# Table of lattice parameter c and Poisson's ratio for crystals of the CdI2 type

The 6 crystals of the CdI2 type in the table are listed with their lattice parameter c and Poisson's ratio. These were obtained from calculations with LDA in VASP.

```
crystal  c (Å)  Poisson's ratio
TiMo2    2.752             0.35
BeCl2    5.596             0.29
MnFe2    5.877             0.28
MnNi2    5.951             0.31
HfSe2    5.994             0.19
Al2Cd    7.310             0.41
```

In the table, Al2Cd has the highest Poisson's ratio, at 0.41, and HfSe2 has the lowest Poisson's ratio, at 0.19. The lattice parameter c does not follow the Poisson's ratio in any evident way in this table.